Point defects in crystals that contain nitrogen: change in volume per atom, density of states near the Fermi level and distance to the site's neighbours

The change in volume per atom, density of states near the Fermi level and distance to the site's neighbours shown here were calculated for 8 point defects in crystals that contain nitrogen with VASP 6.6.1 at the PBEsol level.

| crystal | crystal structure | defect | change in volume (%) | DOS within 0.4 eV of the Fermi level (states/eV per atom) | mean distance to neighbours (Å) |
|---|---|---|---|---|---|
| Zr3HfN4 | R-3m | W-doped, cell of 32 atoms | -1.18 | 0.3 | 2.2340 |
| HfTiCN | P4/mmm | 25% V, −1% biaxial strain in the (001) plane | -0.41 | 0.3 | 2.1803 |
| TiWN2 | P3m1 | 6.25% O | 0.02 | 0.5 | 2.1257 |
| ScN | rock salt | Zr-doped, cell of 32 atoms | 0.25 | 0.1 | 2.2237 |
| TiTaN2 | P-6 | 16.7% Bi | 2.75 | 0.4 | 2.4262 |
| ZrTi2CN2 | P3m1 | 25% B | 3.07 | 0.3 | 2.2325 |
| Sr2N | R-3m | 14.3% B | 3.41 | 0.5 | 2.7607 |
| Hf3NbN4 | Pm-3m | 6.25% Se | 4.67 | 0.3 | 2.5103 |

In general, the change in volume per atom increases with the distance to the site's neighbours, though not in every case. W-doped Zr3HfN4 and TiWN2 with 6.25% O go against this. W-doped Zr3HfN4 has the larger distance to the site's neighbours (2.2340 Å against 2.1257 Å), yet its change in volume per atom, -1.18 %, is smaller than that of TiWN2 with 6.25% O, 0.02 %. Hf3NbN4 with 6.25% Se and W-doped Zr3HfN4 mark the two ends of the range in change in volume per atom, with 4.67 % and -1.18 %. The distance to the site's neighbours hardly separates Zr-doped ScN (2.2237 Å) from ZrTi2CN2 with 25% B (2.2325 Å), while the change in volume per atom does, with 0.25 % against 3.07 %.